## Crystals that contain bismuth: degree of spin polarisation near the Fermi level and density

The degree of spin polarisation near the Fermi level and density were calculated for 8 crystals that contain bismuth. The method is PBE. The program is VASP. The mean atomic mass comes from the formula, not from the calculations.

| crystal | structure | mean atomic mass (u) | degree of spin polarisation (%) | density (g/cm³) |
|---|---|---|---|---|
| ErBi | rock salt | 188.1 | 87 | 9.58 |
| MnFeBi2O6 | P4/mmm | 62.5 | 42 | 8.91 |
| SrCaMn2Bi4 | P4mm | 134.2 | 27 | 7.71 |
| DyBi | NiAs type | 185.7 | 82 | 9.15 |
| TiCuBi | P6_3/mmc | 106.8 | 18 | 9.44 |
| NaRu2BiO6 | P4mm | 53.0 | 8 | 6.99 |
| DyBi | rock salt | 185.7 | 92 | 9.40 |
| LaTi2BiO6 | P4/mmm | 54.0 | 5 | 7.14 |

Crystals with a higher degree of spin polarisation near the Fermi level mostly have a higher mean atomic mass. Compare MnFeBi2O6 and SrCaMn2Bi4. MnFeBi2O6 has a higher degree of spin polarisation near the Fermi level, 42 % against 27 %. Yet its mean atomic mass is lower, 62.5 u against 134.2 u.

The degree of spin polarisation near the Fermi level is highest for DyBi (rock salt) (92 %) and lowest for LaTi2BiO6 (5 %). The mean degree of spin polarisation near the Fermi level is 18 % for the crystals that contain oxygen. There are 3 of them. The mean for all other crystals is 61 %.

With PBE, volumes usually come out slightly too large. Densities come out slightly too low.